**Calculated distance to the site's neighbours, change in volume per atom and density of states near the Fermi level of scandium-doped crystals**

This section reports the distance to the site's neighbours, change in volume per atom and density of states near the Fermi level of 11 scandium-doped crystals. The values were calculated with VASP, using PBE.

```
crystal   crystal structure                                                               defect  mean distance to neighbours (Å)  change in volume (%)  DOS within 0.4 eV of the Fermi level (states/eV per atom)
ZrHf                WC type                                           Sc-doped, cell of 36 atoms                             3.19                 -0.02                                                      0.993
Y5Ir3                P4/ncc                                           Sc-doped, cell of 32 atoms                             3.09                 -0.99                                                      0.685
Ta2Si                I4/mcm                                           Sc-doped, cell of 24 atoms                             3.05                  0.69                                                      0.595
HfCo2Si2             I4/mmm  Sc-doped, −1.5% biaxial strain in the (001) plane, cell of 25 atoms                             2.95                  0.09                                                      0.537
YCu4Au                F-43m                                           Sc-doped, cell of 24 atoms                             2.94                 -1.59                                                      0.493
ZrTiSi4                F222                                           Sc-doped, cell of 36 atoms                             2.76                 -0.17                                                      0.390
YB2C2                P4/mbm                                           Sc-doped, cell of 40 atoms                             2.67                 -1.19                                                      0.176
ZrN                  I4/mmm    Sc-doped, +3% biaxial strain in the (001) plane, cell of 32 atoms                             2.32                 -0.09                                                      0.344
Zr2Hf3N5               R-3m                                           Sc-doped, cell of 30 atoms                             2.27                 -0.39                                                      0.307
HfN               rock salt                                           Sc-doped, cell of 32 atoms                             2.27                 -0.16                                                      0.300
Al3PN2                 P3m1                                           Sc-doped, cell of 36 atoms                             2.17                  1.63                                                      0.054
```

The lowest density of states near the Fermi level was calculated for Sc-doped Al3PN2, 0.054 states/eV per atom, whereas Sc-doped ZrHf reaches the highest density of states near the Fermi level in the set, 0.993 states/eV per atom. The densities of states near the Fermi level roughly follow the distances to the site's neighbours, with the higher densities of states near the Fermi level found mostly among the crystals of larger distance to the site's neighbours. Compare Sc-doped YB2C2 and Sc-doped Zr2Hf3N5: the distance to the site's neighbours is larger for Sc-doped YB2C2 (2.67 Å against 2.27 Å), whereas the density of states near the Fermi level of Sc-doped YB2C2 is lower (0.176 states/eV per atom against 0.307 states/eV per atom). This does not follow the tendency. The mean density of states near the Fermi level is 0.251 states/eV per atom among the 4 crystals that contain nitrogen and 0.553 states/eV per atom among those that do not.